The table below lists the surface energy, band gap and electron affinity of 7 films that contain tellurium, calculated with PBE in GPAW.

| crystal | crystal structure | film | surface energy (J/m²) | band gap (eV) | electron affinity (eV) |
|---|---|---|---|---|---|
| Sb4Te3Se3(110) | C2/m | 14.0 Å | 0.16 | 0.6 | 4.359 |
| As2Te3(100) | C2/m | 20.9 Å | 0.04 | 0.5 | 4.296 |
| InAuTe2(11-20) | P3m1 | 6.9 Å | 0.16 | 0.8 | 4.240 |
| InCuTe2(110) | I-42d | 4.5 Å | 0.24 | 0.9 | 3.890 |
| CdTe(10-10) | P3_221 | 13.3 Å | 0.30 | 1.0 | 3.525 |
| CaHfTeO2(100) | I4mm | 3.8 Å | 0.53 | 1.7 | 2.682 |
| KNaTe(001) | Pnma | 18.7 Å | 0.27 | 1.8 | 1.744 |

In most cases a crystal with a larger band gap than another has a smaller electron affinity. An exception is Sb4Te3Se3(110): its band gap is larger than that of As2Te3(100) (0.6 eV against 0.5 eV), yet its electron affinity is larger (4.359 eV against 4.296 eV).